The table lists electron affinity and minimum direct gap for 6 films with (0001) faces that contain oxygen, all calculated with HSE06@PBE in GPAW. All crystal structures had first been relaxed with PBEsol.

\begin{tabular}{lrrrr}
\hline
crystal & crystal structure & film & electron affinity (eV) & minimum direct gap (eV) \\
\hline
LiNbO3(0001) & R-3 & 4.7 Å & 1.757 & 6.050 \\
MgSnO3(0001) & R-3 & 14.1 Å & 2.850 & 4.674 \\
Al2O3(0001) & P3\_121 & 11.0 Å & 3.063 & 5.399 \\
Y2O3(0001) & P-3m1 & 11.6 Å & 1.662 & 5.969 \\
Ga2O3(0001) & R-3c & 6.7 Å & 3.629 & 4.943 \\
Mg2Pt3O8(0001) & R-3m & 9.7 Å & 4.803 & 3.539 \\
\hline
\end{tabular}

Where the electron affinity is larger, the minimum direct gap tends to be smaller. The trend fails for LiNbO3(0001) and Y2O3(0001). Although the electron affinity of LiNbO3(0001) is larger (1.757 eV, against 1.662 eV), its minimum direct gap is larger, at 6.050 eV against 5.969 eV.